This report covers 10 crystals of two elements. Their band gaps were obtained from PBEsol calculations carried out in PySCF 2.15.1 and are given in the following table. The geometries were not relaxed in the present calculations. They had been relaxed earlier with PBE. The column for mean atomic mass requires no calculation, since it is determined by the formula.

```
crystal             band gap (eV)  mean atomic mass (u)
Si9Sn (I-4)                   0.5                    37
InP (wurtzite)                0.4                    73
AlN (zinc blende)             3.2                    20
NbN (wurtzite)                0.0                    53
InAs (zinc blende)            0.0                    95
Ta5Si3 (P6_3/mcm)             0.0                   124
TaW (CsCl type)               0.0                   182
CdF2 (fluorite)               2.7                    50
Sn3N4 (P6_3/m)                0.0                    59
GeO2 (P4_2/mnm)               1.0                    35
```

Where the mean atomic mass is higher, the band gap is usually smaller. The comparison of InP with NbN runs against this tendency. Although the mean atomic mass of InP is higher, at 73 u compared with 53 u, its band gap of 0.4 eV is larger than the 0.0 eV of NbN.